# A table of crystals that contain hafnium and their mean nearest-neighbour distance, formation energy and minimum direct gap

Here are 12 crystals that contain hafnium with their mean nearest-neighbour distance, formation energy and minimum direct gap. None of these numbers were measured. They come from r2SCAN+D3(BJ) calculations run in the unnamed code. Unlike the other values, the mean atomic mass is fixed by the formula alone.

| crystal | mean nearest-neighbour distance (Å) | mean atomic mass (u) | formation energy (eV/atom) | minimum direct gap (eV) |
|---|---|---|---|---|
| HfSiSe4 (I4_1/amd) | 2.34 | 87.1 | −0.851 | 1.34 |
| HfTiSe6 (Pm) | 2.49 | 87.5 | −1.064 | 0.56 |
| Ba2HfSe4 (I4/mmm) | 2.77 | 109.9 | −2.047 | 0.98 |
| Ba2HfO4 (I4/mmm) | 2.24 | 73.9 | −3.473 | 4.03 |
| ZrHf2TiO8 (C222) | 2.00 | 52.0 | −3.636 | 3.44 |
| Zr3HfO8 (Pm-3m) | 2.19 | 48.3 | −3.748 | 3.89 |
| HfO2 (I4_1/amd) | 2.06 | 70.2 | −3.785 | 5.28 |
| Hf3SeS5 (Cm) | 2.55 | 86.1 | −1.834 | 1.33 |
| Hf3SnO8 (Immm) | 2.07 | 65.2 | −3.306 | 3.45 |
| Hf2InPt2Sb (I-42d) | 2.73 | 164.0 | −1.030 | 1.03 |
| HfO2 (P2_1/c) | 2.07 | 70.2 | −3.837 | 4.68 |
| Sr2HfSnO6 (I4/m) | 2.16 | 56.8 | −3.134 | 5.08 |

In most cases, the crystal with the larger minimum direct gap has the lower formation energy. Not every crystal fits. HfSiSe4 has a larger minimum direct gap than Ba2HfSe4, 1.34 eV against 0.98 eV. Yet its formation energy is higher, −0.851 eV/atom against −2.047 eV/atom. The 7 crystals that contain oxygen have a mean minimum direct gap of 4.26 eV. The others average 1.05 eV. The minimum direct gap ranges from 0.56 eV for HfTiSe6 up to 5.28 eV for HfO2 (I4_1/amd). Keep in mind that a calculated crystal is not always a real one. These results do not show whether each can be made, and some exist only on paper.